Calculated effective hole mass and mean nearest-neighbour distance of crystals of space group R3m

What follows is a table of 10 crystals of space group R3m together with their effective hole mass and mean nearest-neighbour distance. The values are not measured but calculated, using PBEsol as implemented in the unnamed code. The column of mean atomic masses is derived from the formulae and does not depend on the calculations.

```
crystal     hole mass (mₑ)  mean nearest-neighbour distance (Å)  mean atomic mass (u)
ZnAlSbTe             0.185                               2.6267                    85
Al7Sb2As4P           0.254                               2.4678                    55
SiGe                 0.126                               2.3880                    50
AlGa3InP5            0.273                               2.3707                    51
Y2GaInN4             0.634                               2.3058                    52
YScGaInN4            0.601                               2.2488                    47
Sc2Al2InN5           0.622                               2.1532                    33
B5SbAs3P             0.291                               2.0468                    43
ScZnInO4             1.902                               2.0255                    41
Al2Ga3N5             0.535                               1.9163                    33
```

The effective hole masses range from 0.126 mₑ for SiGe up to 1.902 mₑ for ScZnInO4. Comparing the effective hole mass with the mean nearest-neighbour distance, one finds that a larger effective hole mass goes with a smaller mean nearest-neighbour distance in most of the table. A departure from this tendency is seen for Y2GaInN4 and B5SbAs3P. Of the two, Y2GaInN4 has the larger effective hole mass, 0.634 mₑ compared with 0.291 mₑ, whereas its mean nearest-neighbour distance, 2.3058 Å, is larger than the 2.0468 Å of B5SbAs3P. Averaged over the 3 crystals that contain scandium, the effective hole mass comes to 1.042 mₑ, compared with 0.328 mₑ for the remainder.